### Computed formation energies of crystals of space group P-6m2

Here we have 10 crystals of space group P-6m2, and the table gives their formation energies as we calculate them with PBE in VASP. The formula alone fixes the mean atomic mass, so that column needs no calculation.

```
crystal      mean atomic mass (u)  formation energy (eV/atom)
Al3Cu5                      49.83                       -0.14
Sc2GaN3                     33.61                       -1.22
Y2ZnSnS6                    55.43                       -1.11
In3Au8Bi                   177.43                       -0.03
Ru4WMo3                    109.50                        0.07
SiGe2                       57.78                        0.03
Mg14InSb                    36.05                       -0.05
Al3Cu3Ag2                   60.92                        0.03
CdNi6Hg2Pb3                123.95                        0.05
Co3Ni3WMo                   79.08                       -0.06
```

Of all these crystals, Sc2GaN3 shows the lowest formation energy at -1.22 eV/atom, while Ru4WMo3 reaches 0.07 eV/atom, the highest formation energy here. The table shows a clear tendency. Crystals whose formation energy is higher mostly have a mean atomic mass that is higher too. Compare Ru4WMo3 with In3Au8Bi. With 0.07 eV/atom against -0.03 eV/atom, Ru4WMo3 has the higher formation energy, yet its mean atomic mass of 109.50 u comes out lower than the 177.43 u we find for In3Au8Bi.